Computed elastic constant C13, minimum optical phonon frequency and density across crystals of space group P6_3/mmc

Each row below is one of 10 crystals of space group P6_3/mmc, with its elastic constant C13, minimum optical phonon frequency and density as calculated by UPET using PET-OMAD-S.

| crystal | C13 (GPa) | min. optical phonon at Γ (cm⁻¹) | density (g/cm³) |
|---|---|---|---|
| Li3P | 1.81 | 125 | 1.5 |
| Na3Sb | 4.66 | 46 | 2.7 |
| AlCN2 | 92.96 | 198 | 3.1 |
| CaGa2P2 | 33.59 | 59 | 3.9 |
| Ti3Al | 71.55 | 48 | 4.4 |
| BaInAs | 21.16 | -53 | 5.9 |
| Zr3As | 69.12 | 13 | 7.4 |
| BaTaTe3 | 22.98 | -27 | 7.6 |
| BaHgAs | 26.39 | 41 | 7.8 |
| Zn2Bi | 48.45 | -65 | 9.0 |

The density spans from 1.5 g/cm³ for Li3P up to 9.0 g/cm³ for Zn2Bi. There is a general trend in the table for the minimum optical phonon frequency to be lower where the density is higher. One exception is BaHgAs. Its density is higher than that of BaInAs (7.8 g/cm³ against 5.9 g/cm³), yet its minimum optical phonon frequency is higher (41 cm⁻¹ against -53 cm⁻¹). If you split the table, the 3 crystals that contain barium come to a mean density of 7.1 g/cm³, compared with 4.6 g/cm³ for the rest.

In the phonon table below, a negative frequency stands for an imaginary one. An imaginary frequency means the structure is not stable in this form.